Here we look at 7 sheets that contain germanium. Their band gap, layer spacing and electron affinity, given in the table, come from calculations with LDA carried out in CP2K.

```
crystal        form  band gap (eV)  layer spacing (Å)  electron affinity (eV)
GaGeTe     2 layers          0.660              11.52                    4.14
GeAsSe     3 layers          1.574               5.68                    3.94
GeSn3Se8   2 layers          0.264               5.79                    5.70
Ge2Sb2Se5  2 layers          0.155              15.66                    4.74
GeC        3 layers          0.659               3.50                    4.19
CrGeTe3    2 layers          0.325               6.67                    4.88
Ge3Sb2O9   2 layers          3.462               4.68                    2.25
```

There is a general tendency for the band gap to be smaller in crystals whose electron affinity is larger, even if not every pair follows it. One exception is GeSn3Se8 compared with Ge2Sb2Se5. Its electron affinity of 5.70 eV exceeds the 4.74 eV of Ge2Sb2Se5, while its band gap of 0.264 eV is larger than the 0.155 eV of Ge2Sb2Se5. The 3 crystals that contain selenium have a mean electron affinity of 4.79 eV, while the others average 3.87 eV.